Calculated bulk modulus, density and volume per atom of crystals that contain bismuth

The values in this table come from SevenNet-0+D3(BJ) calculations in SevenNet and cover the bulk modulus, density and volume per atom of 8 crystals that contain bismuth. The mean atomic mass in the table follows from the formula and is not a calculated result.

```
crystal	bulk modulus (GPa)	density (g/cm³)	mean atomic mass (u)	volume per atom (Å³)
NaTi2BiO6 (Fm-3m)	182.81	6.096	42.4	11.54
GaInBi2O6 (P-6m2)	142.89	7.972	69.8	14.55
Na2Sr6BiSbO12 (R-3)	90.11	5.495	49.7	15.03
La3GdPt4Bi4 (P-43m)	85.77	11.386	182.5	26.62
BiSbTe2Se (P2_1/m)	39.03	7.153	133.0	30.87
ScBi2SbTe4Se2 (Pm)	37.20	6.935	125.3	30.00
Bi4TeSe5 (Cm)	36.65	7.686	135.8	29.35
BiSbBr6 (C2)	10.22	4.983	101.3	33.75
```

In general, the volume per atom falls as the bulk modulus rises, although not in every case. Counter to this tendency, the volume per atom of BiSbTe2Se (30.87 Å³) is larger than that of Bi4TeSe5 (29.35 Å³), even though the bulk modulus of BiSbTe2Se is higher (39.03 GPa vs 36.65 GPa).